Table of formation energy, elastic constant C13 and mean nearest-neighbour distance for crystals that contain barium

This section reports formation energy, elastic constant C13 and mean nearest-neighbour distance of 7 crystals that contain barium, computed with PBE+D3 in CP2K.

```
crystal     structure  formation energy (eV/atom)  C13 (GPa)  mean nearest-neighbour distance (Å)
Ba2O3          I4_1md                      -2.130      50.33                               2.2091
Ba2S3          I4_1md                      -1.783      27.66                               2.7174
Ba2Ag2AsP       P-6m2                      -0.791      23.83                               2.9058
Ba2Ag2BiP       P-6m2                      -0.664      18.31                               3.0080
BaLi4Se2I2     P4/mmm                      -1.446      13.03                               2.7473
BaSb2          P6/mmm                      -0.672      12.20                               3.2598
BaLi2          P6/mmm                       0.017       7.33                               3.3597
```

There is a tendency for the elastic constant C13 to be lower in crystals whose mean nearest-neighbour distance is larger, with some exceptions. A counterexample is Ba2Ag2AsP against BaLi4Se2I2: its mean nearest-neighbour distance is larger (2.9058 Å against 2.7473 Å), but its elastic constant C13 of 23.83 GPa is higher than the 13.03 GPa of BaLi4Se2I2. The elastic constant C13 ranges from 7.33 GPa for BaLi2 to 50.33 GPa for Ba2O3.